For 8 crystals of space group P3m1 that contain sulfur, we calculated the density and volume per atom with PBE+D3(BJ) in GPAW, and the results are collected in the table below.

| crystal | density (g/cm³) | volume per atom (Å³) |
|---|---|---|
| Ga4In4Se7S | 5.22 | 26.3 |
| GeSn2Te3SeS2 | 6.20 | 24.9 |
| Zr2TeSeS2 | 5.24 | 23.8 |
| ZrPtSe2S2 | 6.53 | 21.5 |
| TiMoSe3S | 5.83 | 19.6 |
| Re2Mo2TeSe5S2 | 8.25 | 19.3 |
| TaMo2Se3S3 | 6.95 | 18.7 |
| MoSeS | 6.22 | 18.4 |

With few exceptions, the volume per atom is smaller where the density is higher. For Re2Mo2TeSe5S2 and MoSeS, the trend does not hold: the density is 8.25 g/cm³ for Re2Mo2TeSe5S2 and 6.22 g/cm³ for MoSeS, whereas the volume per atom is 19.3 Å³ and 18.4 Å³, respectively, so the volume per atom of Re2Mo2TeSe5S2 is larger. The higher density of Re2Mo2TeSe5S2 compared with MoSeS, despite its larger volume per atom, follows from its mean atomic mass of 95.91 u against 68.99 u. As density equals mean atomic mass over volume per atom, the heavier atoms account for the difference. GeSn2Te3SeS2 and MoSeS have nearly the same density (6.20 g/cm³ and 6.22 g/cm³) but clearly different volumes per atom (24.9 Å³ and 18.4 Å³).